The 12 crystals that contain tellurium in the following table were each treated with HSE06+D3 in VASP 6.6.1, and the table shows the calculated band gap, effective electron mass and effective hole mass.

```
crystal         structure  band gap (eV)  electron mass (mₑ)  hole mass (mₑ)
TeH27C17              P-1          2.748                 4.0             1.7
PTeH2C8F3             P-1          1.712                 4.6             1.4
La2Te2S              R-3m          1.699                 0.5             1.1
Bi3Sb3Te3Se4S2         P1          1.180                 0.2             0.9
Te2C                 Pnma          1.593                 0.9             0.7
Bi6Te3Se4S2           P-1          1.537                 0.2             0.7
Sb6Te3Se4S2           P-1          1.166                 0.2             0.4
InBiTe3               R3m          0.547                 0.2             0.4
InSiTe3             P-31m          1.045                 0.3             0.4
YSiTe3              P-31m          1.521                 0.4             0.3
In2TeSe             P-3m1          0.968                 0.1             0.2
Bi2Te3                R3m          0.710                 0.1             0.2
```

There is a general tendency for the effective electron mass to rise with the band gap: a larger band gap mostly goes with a larger effective electron mass. Compare Bi6Te3Se4S2 with InSiTe3: Bi6Te3Se4S2 has the larger band gap (1.537 eV against 1.045 eV) but the smaller effective electron mass (0.2 mₑ against 0.3 mₑ). The 3 crystals that contain carbon have a mean effective electron mass of 3.2 mₑ, compared with 0.2 mₑ for the others.

Some of the crystals considered here are hypothetical, and calculations of this sort do not reveal which of them could be made.